Elastic constant C44, Young's modulus, Poisson's ratio and elastic constant C13 of crystals that contain titanium

Below you'll find 14 crystals that contain titanium with their elastic constant C44, Young's modulus, Poisson's ratio and elastic constant C13. These are calculated values. The method was PBEsol, run in the unnamed code.

| crystal | C44 (GPa) | Young's modulus (GPa) | Poisson's ratio | C13 (GPa) |
|---|---|---|---|---|
| HfTiWC3 (P3m1) | 233.7 | 511.65 | 0.21 | 183 |
| Hf2TiCN2 (P3m1) | 201.5 | 444.46 | 0.22 | 163 |
| HfTiCO (P4/mmm) | 112.5 | 388.60 | 0.25 | 84 |
| TiNb2Si2 (P4/mbm) | 150.5 | 323.04 | 0.22 | 120 |
| TiNbCo6 (P-6m2) | 113.3 | 317.36 | 0.29 | 146 |
| Sr3Ti2RuO9 (P-3m1) | 114.7 | 269.47 | 0.26 | 125 |
| HfTiSi (P6_3/mmc) | 86.7 | 213.91 | 0.26 | 83 |
| HfTiZn2O6 (R3) | 74.8 | 206.02 | 0.33 | 136 |
| TiTaVAl5 (P4/mmm) | 104.4 | 202.60 | 0.24 | 73 |
| Sr2TiNbO6 (I4/m) | 36.9 | 188.05 | 0.32 | 113 |
| Ca2Ti2O5 (P4/mmm) | 47.9 | 185.96 | 0.30 | 69 |
| CaTi2PbO6 (P4mm) | 41.8 | 126.75 | 0.28 | 81 |
| ZrTiAg (P4/nmm) | 55.8 | 116.10 | 0.34 | 92 |
| Ti2GaCu (I4/mmm) | 110.0 | 115.51 | 0.36 | 127 |

Crystals with a higher Poisson's ratio mostly have a lower Young's modulus. It is a tendency, not a strict rule. Against this, TiNbCo6 has a higher Poisson's ratio than TiTaVAl5 (0.29 against 0.24). Its Young's modulus, 317.36 GPa, is higher than that of TiTaVAl5, 202.60 GPa.